## Tin-doped crystals and their calculated substitution energy and density of states near the Fermi level

We calculated the substitution energy and density of states near the Fermi level of 11 tin-doped crystals using PBEsol as implemented in VASP, and the results are collected in the following table.

```
crystal,crystal structure,defect,substitution energy (eV),DOS within 0.4 eV of the Fermi level (states/eV per atom)
Sc3In,Cu3Au type,"Sn-doped, cell of 32 atoms",-0.664,1.435
ZnSiSb2,R3m,"Sn-doped, cell of 52 atoms",-0.518,0.223
In4BSb3As2,R3m,"Sn-doped, cell of 30 atoms",0.365,0.152
TiNbAl10,P312,"Sn-doped, cell of 36 atoms",0.402,0.576
Mo,bcc,"Sn-doped, cell of 32 atoms",0.434,0.609
MnGa4,Im-3m,"Sn-doped, cell of 30 atoms",0.639,0.391
MnO2,rutile,"Sn-doped, cell of 24 atoms",0.962,0.211
MnInO3,P6_3/mmc,"Sn-doped, cell of 30 atoms",0.968,0.166
WSiGe,P4/mmm,"Sn-doped, cell of 24 atoms",1.194,0.212
Ti2AlN,P6_3/mmc,"Sn-doped, cell of 32 atoms",4.147,0.435
HfTiCO,R3m,"Sn-doped, cell of 28 atoms",4.560,0.327
```

Of all entries, Sn-doped HfTiCO shows the highest substitution energy, 4.560 eV, and Sn-doped Sc3In the lowest, -0.664 eV. In this set of crystals, knowing the density of states near the Fermi level gives little indication of the substitution energy. For the 3 crystals that contain titanium, the mean substitution energy amounts to 3.036 eV, whereas the other crystals have a mean of 0.422 eV.